Calculated band gap and ionisation energy of sheets that contain sulfur

Here we collect 10 sheets that contain sulfur and their band gap and ionisation energy. Every value was calculated with HSEsol, using VASP. All geometries were relaxed with PBE+D3(BJ) beforehand.

\begin{tabular}{lrrr}
\hline
crystal & form & band gap (eV) & ionisation energy (eV) \\
\hline
TiS3 & single layer & 1.102 & 5.9 \\
WMoS4 & 3 layers & 1.613 & 5.7 \\
ZrS2 & parallel, S over S & 1.728 & 7.0 \\
In2S3 & parallel, S over S & 1.739 & 7.5 \\
ZrHfS4 & single layer & 1.829 & 7.0 \\
SnS2 & turned 180°, S over Sn & 2.177 & 7.4 \\
WS2 & parallel, S over S & 2.246 & 6.0 \\
PtS2 & single layer & 2.691 & 7.1 \\
Al2SeS & single layer & 2.773 & 6.7 \\
GaS & single layer & 3.286 & 6.9 \\
\hline
\end{tabular}

The highest ionisation energy in the table belongs to In2S3 (7.5 eV), the lowest ionisation energy to WMoS4 (5.7 eV). There is no clear pattern linking the ionisation energy to the band gap in this table.